Crystals of space group I4/mcm: mean nearest-neighbour distance and density

Listed: mean nearest-neighbour distance and density of 16 crystals of space group I4/mcm, computed with MACE-MPA-0 in MACE. No calculation was needed for the mean atomic mass, which follows directly from the formula.

```
crystal  mean nearest-neighbour distance (Å)  mean atomic mass (u)  density (g/cm³)
Mo5SiB2                                 2.29                    66              8.7
BaPdF4                                  2.13                    53              4.8
HfPbO3                                  2.21                    87             10.1
Mo2B                                    2.37                    68              9.3
ZnIn2                                   2.90                    98              7.1
Al2Au                                   2.67                    84              7.8
MgZrO3                                  2.14                    33              4.2
CaFeF4                                  2.11                    29              3.6
CaOsO3                                  2.07                    56              7.7
InTlS2                                  2.74                    96              5.8
GaInO3                                  2.01                    47              6.9
InTlSe2                                 2.86                   119              6.6
NaScTe2                                 2.99                    81              4.3
InTlTe2                                 3.06                   144              6.8
HfCdO3                                  2.14                    68              8.6
LuInO3                                  2.14                    68              8.4
```

A tendency is seen: as the mean nearest-neighbour distance rises, the mean atomic mass mostly rises with it. Compare MgZrO3 (mean nearest-neighbour distance 2.14 Å, mean atomic mass 33 u) with CaOsO3 (mean nearest-neighbour distance 2.07 Å, mean atomic mass 56 u). MgZrO3 has the larger mean nearest-neighbour distance, yet the lower mean atomic mass. A further exception is found for NaScTe2 and InTlS2: NaScTe2 has the larger mean nearest-neighbour distance (2.99 Å against 2.74 Å), yet its mean atomic mass is lower than that of InTlS2 (81 u against 96 u). The largest mean nearest-neighbour distance is found for InTlTe2 (3.06 Å), the smallest for GaInO3 (2.01 Å).